The table lists the transverse speed of sound, minimum direct gap and bulk modulus of 10 crystals that contain scandium. All values were calculated with r2SCAN in VASP 6.6.1.

```json
[
  {"crystal": "Sc3InN4", "structure": "P4/mmm", "transverse speed of sound (km/s)": 5.18, "minimum direct gap (eV)": 0.732, "bulk modulus (GPa)": 205.13},
  {"crystal": "ScIn5N6", "structure": "P31m", "transverse speed of sound (km/s)": 2.92, "minimum direct gap (eV)": 0.992, "bulk modulus (GPa)": 141.23},
  {"crystal": "ScIn3N4", "structure": "Pm-3m", "transverse speed of sound (km/s)": 3.92, "minimum direct gap (eV)": 1.189, "bulk modulus (GPa)": 193.55},
  {"crystal": "Y2ScInN4", "structure": "P2/m", "transverse speed of sound (km/s)": 4.29, "minimum direct gap (eV)": 1.211, "bulk modulus (GPa)": 180.18},
  {"crystal": "ScNiP", "structure": "half-Heusler", "transverse speed of sound (km/s)": 3.93, "minimum direct gap (eV)": 1.399, "bulk modulus (GPa)": 129.28},
  {"crystal": "ScTlSe2", "structure": "R-3m", "transverse speed of sound (km/s)": 2.09, "minimum direct gap (eV)": 1.425, "bulk modulus (GPa)": 48.18},
  {"crystal": "Sc2AlN3", "structure": "P-3m1", "transverse speed of sound (km/s)": 6.13, "minimum direct gap (eV)": 2.280, "bulk modulus (GPa)": 228.00},
  {"crystal": "ScGa2N3", "structure": "P3m1", "transverse speed of sound (km/s)": 3.63, "minimum direct gap (eV)": 2.442, "bulk modulus (GPa)": 171.38},
  {"crystal": "ScAlGaN3", "structure": "P3m1", "transverse speed of sound (km/s)": 5.34, "minimum direct gap (eV)": 2.443, "bulk modulus (GPa)": 238.42},
  {"crystal": "ScNbO4", "structure": "P2/c", "transverse speed of sound (km/s)": 3.80, "minimum direct gap (eV)": 4.027, "bulk modulus (GPa)": 179.62}
]
```

The bulk modulus and the transverse speed of sound tend to rise together. Some crystals do not follow this. ScGa2N3 has a higher bulk modulus than ScNiP, at 171.38 GPa against 129.28 GPa. Yet its transverse speed of sound is lower, at 3.63 km/s against 3.93 km/s. Split the table into the 7 crystals that contain nitrogen and the rest. The mean transverse speed of sound is 4.49 km/s for the first group and 3.27 km/s for the second. The transverse speed of sound ranges from 2.09 km/s for ScTlSe2 to 6.13 km/s for Sc2AlN3.